Computed band gap and c-axis lattice thermal conductivity at 300 K for crystals of space group P3m1

The following table holds band gap and c-axis lattice thermal conductivity at 300 K of 7 crystals of space group P3m1, as computed with PBEsol in the unnamed code.

| crystal | band gap (eV) | c-axis lattice thermal conductivity at 300 K (W/(m K)) |
|---|---|---|
| MgHgTe2 | 0.271 | 1.71 |
| Al2Ga4Sb3P3 | 0.000 | 7.75 |
| ZnCd3S4 | 1.169 | 8.05 |
| AlIn2As3 | 0.173 | 13.31 |
| GaB2Sb3 | 0.000 | 17.15 |
| In2AsP | 0.000 | 30.86 |
| Ga7InN8 | 1.427 | 102.72 |

For this set, knowing the band gap tells us little about the c-axis lattice thermal conductivity at 300 K. Measured band gaps are usually larger than those calculated with PBEsol.